Crystals of space group Pnnm: formation energy, volume per atom and maximum atomic spin moment

For 12 crystals of space group Pnnm, the table gives the formation energy, volume per atom and maximum atomic spin moment as calculated with PBE. The calculations were run in VASP 6.6.1. The mean atomic mass column does not come from the calculations but from the chemical formula. With PBE, the volumes tend to come out a little larger than measured ones, which makes the densities slightly too low.

```
crystal	formation energy (eV/atom)	mean atomic mass (u)	volume per atom (Å³)	max. spin moment of an atom (μB)
FeMo2Ge2	0.085	78.6	14.46	0.00
V2MnB2	-0.678	35.7	9.42	0.00
VCrIrC2	0.185	63.8	10.07	0.00
Sr3Ni8Pb3	-0.053	96.7	19.93	0.00
Cr2IrB2	-0.381	63.6	9.73	0.00
V2IrB2	-0.697	63.1	10.29	0.00
Ni5Ag2Au8	0.091	139.0	15.47	0.03
FeOsWB2	-0.281	90.3	10.38	1.13
MnReMoB2	-0.348	71.7	10.48	1.90
Fe2NiC2	0.347	38.9	8.80	1.92
Mn2IrSi2	-0.249	71.7	13.56	2.98
Sr2MnGe3	-0.366	74.7	24.55	3.71
```

Looking down the columns, the crystals with the higher mean atomic mass usually also have the larger volume per atom. Ni5Ag2Au8 and Sr2MnGe3 go against this. The mean atomic mass of Ni5Ag2Au8 is higher (139.0 u against 74.7 u), but its volume per atom is smaller than that of Sr2MnGe3 (15.47 Å³ against 24.55 Å³). The same happens with FeOsWB2 and Mn2IrSi2. Although FeOsWB2 has a higher mean atomic mass than Mn2IrSi2 (90.3 u versus 71.7 u), it has a volume per atom of 10.38 Å³, which is smaller than the 13.56 Å³ found for Mn2IrSi2.